On the band gap and effective electron mass of crystals that contain silicon

In the table that follows, 9 crystals that contain silicon are listed together with their band gap and effective electron mass, as calculated with r2SCAN+D3(BJ) in the unnamed plane-wave code. The geometries had been obtained in advance by relaxation with r2SCAN. The mean atomic mass is included for comparison. It is obtained from the formula rather than from the calculations.

```
crystal,structure,mean atomic mass (u),band gap (eV),electron mass (mₑ)
La3Si2N3O4,I-4m2,48.2,1.4,0.5
GaAuSiSe4,I-4,87.2,1.5,0.2
GaCuSiSe4,I-4,68.2,1.9,0.2
GaAgSiSe4,I-4,74.5,2.1,0.2
SiGeSnN4,P2_1/m,39.4,2.2,0.3
SiGe2SnO8,C2,35.0,3.7,0.5
SiGe3N4O2,P1,33.4,3.9,0.4
Si2GeSnO8,P1,31.3,3.9,0.6
Si3SnO8,C2,27.6,4.3,0.7
```

The effective electron mass and the mean atomic mass are broadly related in the opposite sense, a larger effective electron mass usually going with a lower mean atomic mass. An exception is provided by La3Si2N3O4 and SiGe3N4O2. The effective electron mass is larger for La3Si2N3O4, at 0.5 mₑ compared with 0.4 mₑ, yet the mean atomic mass of La3Si2N3O4 is higher, at 48.2 u compared with 33.4 u. When the 5 crystals that contain oxygen are taken separately, their effective electron masses average 0.5 mₑ. The other crystals average 0.2 mₑ.